**Minimum direct gap, ionisation energy and electron affinity of films with (100) faces**

Here are 9 films with (100) faces with their minimum direct gap, ionisation energy and electron affinity. Every value comes from a PBE+D3(BJ) calculation in CP2K. We used structures already relaxed with PBEsol and did not relax them again.

| crystal | crystal structure | film | minimum direct gap (eV) | ionisation energy (eV) | electron affinity (eV) |
|---|---|---|---|---|---|
| GeO2(100) | rutile | 6.6 Å | 2.42 | 8.4 | 6.051 |
| Al3AsP2(100) | Imm2 | 7.8 Å | 1.62 | 5.8 | 4.463 |
| AlGa4P5(100) | I-4m2 | 7.7 Å | 1.81 | 5.4 | 4.187 |
| GaIn2As3(100) | I-4m2 | 4.2 Å | 1.15 | 5.0 | 3.866 |
| LaTeF(100) | P4/nmm | 10.6 Å | 1.29 | 4.3 | 2.966 |
| Mg3Se2S(100) | I-4m2 | 4.1 Å | 3.28 | 6.2 | 2.905 |
| Al2O3(100) | C2/m | 17.2 Å | 4.69 | 7.0 | 2.565 |
| KAgTe(100) | P4/nmm | 9.4 Å | 0.77 | 3.2 | 2.467 |
| K2HgO2(100) | I4/mmm | 3.9 Å | 1.83 | 2.7 | 0.907 |

The largest minimum direct gap belongs to Al2O3(100), at 4.69 eV, and the smallest minimum direct gap to KAgTe(100), at 0.77 eV. A higher ionisation energy usually comes with a larger minimum direct gap here, with some exceptions. The trend fails for GaIn2As3(100) and K2HgO2(100). GaIn2As3(100) leads in ionisation energy, 5.0 eV to 2.7 eV, and yet its minimum direct gap of 1.15 eV is smaller than the 1.83 eV of K2HgO2(100).